The table lists 12 crystals of three elements with their Young's modulus and elastic constant C44. All values were calculated with PET-OMat-S in UPET.

```
crystal	structure	Young's modulus (GPa)	C44 (GPa)
Rh2WMo	P4/mmm	360.2	177
MoSiGe	I4mm	333.1	147
Ni9PtRu2	P4/mmm	229.5	122
MnFe2Co	R-3m	210.2	83
GaInN2	P3m1	193.8	66
LaAl2N3	P-3m1	171.7	72
Mn3SO6	R3	152.2	51
GaCu6Bi	P-6m2	77.1	44
Ga5Sb4As	R3m	72.8	26
Zn5Te4S	R3m	55.3	19
ZnCd7Se8	P3m1	42.6	14
InCuAu2	I4/mmm	36.1	22
```

Of all the crystals here, Rh2WMo has the highest Young's modulus: 360.2 GPa. At the other end sits InCuAu2, with 36.1 GPa. Compare the elastic constant C44 with the Young's modulus. In most cases the crystal whose elastic constant C44 is higher also has the higher Young's modulus. LaAl2N3 is an exception. Its elastic constant C44 is higher than that of GaInN2 (72 GPa against 66 GPa). Yet its Young's modulus is lower: 171.7 GPa against 193.8 GPa.